Each row holds one of 6 crystals of three elements. The columns give the volume per atom, density and band gap, calculated with PW91 in ABINIT.

| crystal | volume per atom (Å³) | density (g/cm³) | band gap (eV) |
|---|---|---|---|
| MgCuBi (half-Heusler) | 22.2 | 7.41 | 0.00 |
| WSiC2 (R3m) | 11.8 | 8.33 | 0.00 |
| Cd3Te2S (I-4m2) | 32.5 | 5.32 | 0.45 |
| KCuCl2 (P4/mmm) | 24.5 | 2.95 | 0.19 |
| ZnHgSe2 (R3m) | 26.9 | 6.53 | 0.00 |
| HgZnTe2 (R3m) | 33.0 | 6.55 | 0.00 |

The density ranges from 2.95 g/cm³ for KCuCl2 to 8.33 g/cm³ for WSiC2. The density mostly falls as the band gap rises. Crystals with a larger band gap usually show a lower density. Cd3Te2S and KCuCl2 go against this tendency. Cd3Te2S has the larger band gap of the two (0.45 eV against 0.19 eV). Yet its density is higher (5.32 g/cm³ against 2.95 g/cm³). PW91 usually gives band gaps below the measured values.